For 6 crystals of space group P-43m that contain lead, the lattice parameter a and formation energy given below were calculated with PBE using VASP. The mean atomic mass is not a calculated result but follows directly from the chemical formula.

```
crystal      a (Å)  mean atomic mass (u)  formation energy (eV/atom)
V4Ni4Si3Pb   5.617                  60.8                      -0.146
GePb4C3      5.647                 117.2                       1.275
CdPtPb       6.637                 171.6                      -0.197
MnHgPb       6.653                 154.2                       0.377
Ca4Mg3Ge4Pb  6.889                  60.9                      -0.414
Ca4MgGe4Pb3  7.089                  91.4                      -0.287
```

- On the whole, the formation energy falls as the lattice parameter a rises, though the trend admits exceptions.
- Take GePb4C3 and V4Ni4Si3Pb. The lattice parameter a of GePb4C3 is larger, 5.647 Å against 5.617 Å, but its formation energy, 1.275 eV/atom, is higher than that of V4Ni4Si3Pb, -0.146 eV/atom.
- The lattice parameter a hardly distinguishes V4Ni4Si3Pb from GePb4C3, at 5.617 Å and 5.647 Å, whereas the formation energy differs clearly: -0.146 eV/atom against 1.275 eV/atom.